## Calculated maximum atomic spin moments for crystals of space group C2/m

Values of maximum atomic spin moments for 6 crystals of space group C2/m. They were calculated in CP2K 2026.2 with PBE. Geometries were not relaxed here. They were taken from a relaxation with LDA. The mean atomic mass is not a calculated result. It follows from the formula.

| crystal | mean atomic mass (u) | max. spin moment of an atom (μB) |
|---|---|---|
| Cr5Te8 | 98.52 | 3.31 |
| ZnCo2Au | 95.05 | 1.64 |
| ZnCo2Ag | 72.78 | 1.61 |
| Fe7Ni | 56.20 | 2.27 |
| Zn3CuO4 | 40.46 | 0.62 |
| V2MnInO8 | 33.30 | 3.69 |

V2MnInO8 has the largest maximum atomic spin moment in the table, 3.69 μB. Zn3CuO4 has the smallest maximum atomic spin moment, 0.62 μB. In this table, maximum atomic spin moment and mean atomic mass show no clear relation.